Electron affinity and minimum direct gap for films with (11-20) faces

This table lists electron affinity and minimum direct gap for 10 films with (11-20) faces. All values were calculated with PBEsol in VASP 6.6.1.

| crystal | crystal structure | film | electron affinity (eV) | minimum direct gap (eV) |
|---|---|---|---|---|
| MgCdSe2(11-20) | R3m | 4.3 Å | 3.659 | 2.4 |
| Zn3Te2Se(11-20) | P3m1 | 6.3 Å | 3.764 | 1.8 |
| GaInAsN(11-20) | – | 7 Å, As at the surface | 4.368 | 0.5 |
| Hg5Se2S3(11-20) | R3m | 8.5 Å | 4.699 | 0.8 |
| LaLuY2O6(11-20) | P3m1 | 7.4 Å | 1.474 | 2.9 |
| Zn7Al7Sb2P5S7(11-20) | – | 13 Å, Sb at the surface | 4.024 | 1.6 |
| ScAlGaN3(11-20) | P3m1 | 4.8 Å | 3.122 | 1.5 |
| PbS(11-20) | NiAs type | 8.1 Å | 3.603 | 1.0 |
| In4AsP2N(11-20) | R3m | 6.1 Å | 4.480 | 0.7 |
| ZnCdO2(11-20) | R3m | 8.4 Å | 4.949 | 0.8 |

The minimum direct gap ranges from 0.5 eV for GaInAsN(11-20) to 2.9 eV for LaLuY2O6(11-20). Crystals with a larger electron affinity mostly have a smaller minimum direct gap. Compare ZnCdO2(11-20) with GaInAsN(11-20). The electron affinity of ZnCdO2(11-20), 4.949 eV, is larger than the 4.368 eV of GaInAsN(11-20). The minimum direct gap of ZnCdO2(11-20), 0.8 eV, is larger than the 0.5 eV of GaInAsN(11-20). This goes against the tendency. The 3 crystals that contain nitrogen have a mean minimum direct gap of 0.9 eV. The others have a mean of 1.6 eV. Compare MgCdSe2(11-20) with PbS(11-20). Their electron affinities nearly match, at 3.659 eV and 3.603 eV. Their minimum direct gaps do not, at 2.4 eV and 1.0 eV.